Here are 16 crystals that contain lanthanum with their volume per atom and density. The values come from WC calculations run in SIESTA 5.4.2. The mean atomic mass is taken from the formula, not from any of the calculations.

```
crystal            mean atomic mass (u)  volume per atom (Å³)  density (g/cm³)
Sr3La4 (Cm)                         117                40.033            4.850
La4Pb3 (I-43d)                      168                33.601            8.311
La4Sn3 (I-43d)                      130                32.670            6.620
CsLaCl4 (R-3m)                       69                32.571            3.514
LaBr3 (P6_3/m)                       95                30.437            5.164
La3VO6 (P-62m)                       56                20.032            4.672
LaClO (P4/nmm)                       63                19.061            5.528
LaGa3Cu (I4mm)                       82                18.780            7.279
LaOs3Si2 (P6/mmm)                   128                16.794           12.620
LaYN2 (P-1)                          64                16.404            6.474
NaLaO2 (R-3m)                        48                15.972            5.040
La5ScO9 (R3)                         59                15.600            6.269
LaVO4 (I4_1/amd)                     42                15.102            4.652
Ba2LaVO6 (C2/m)                      56                14.958            6.222
La2CuO4 (I4/mmm)                     58                14.066            6.836
LaLuAl2O6 (Imm2)                     46                10.482            7.348
```

As a rule, a higher mean atomic mass goes along with a larger volume per atom in this table, though it doesn't hold for every pair. It doesn't hold for LaOs3Si2 and CsLaCl4. With 128 u against 69 u, LaOs3Si2 has the higher mean atomic mass of the two, yet its volume per atom (16.794 Å³) is smaller than that of CsLaCl4 (32.571 Å³). LaYN2 also goes against the trend when compared with La3VO6. Its mean atomic mass is higher at 64 u against 56 u, while its volume per atom is smaller at 16.404 Å³ against 20.032 Å³.